Calculated band gap, formation energy and mean nearest-neighbour distance of crystals that contain silicon

We consider 10 crystals that contain silicon. For each of them, band gap, formation energy and mean nearest-neighbour distance were calculated with PBE+D3(BJ), using VASP.

| crystal | band gap (eV) | formation energy (eV/atom) | mean nearest-neighbour distance (Å) |
|---|---|---|---|
| SiO2 (P3_121) | 5.824 | -2.832 | 1.6235 |
| Al2HgSiO6 (P-3m1) | 0.226 | -2.028 | 1.8467 |
| SiGeCO2 (C222_1) | 2.124 | -1.165 | 1.7394 |
| SiPbI6 (C2) | 0.560 | -0.628 | 2.7538 |
| SiSe2 (I-42d) | 2.186 | -0.397 | 2.2981 |
| ZnIn6SiN8 (P3m1) | 0.000 | -0.135 | 1.9812 |
| VSiBC (R3m) | 0.000 | -0.076 | 1.8503 |
| ZnSiCS (R3m) | 0.000 | 0.259 | 1.9542 |
| SiC7 (P-6m2) | 0.000 | 0.704 | 1.5354 |
| SiC (WC type) | 0.000 | 0.942 | 2.0727 |

The formation energy ranges from -2.832 eV/atom for SiO2 to 0.942 eV/atom for SiC. So SiC has the highest value, and SiO2 has the lowest. Compare any two crystals in the table. In most cases, the one with the larger band gap has the lower formation energy. An exception to the trend: SiSe2 has a larger band gap than Al2HgSiO6 (2.186 eV against 0.226 eV), but a higher formation energy (-0.397 eV/atom against -2.028 eV/atom). The mean formation energy depends on the group. It is -2.008 eV/atom for the 3 crystals that contain oxygen. It is 0.096 eV/atom for those that do not.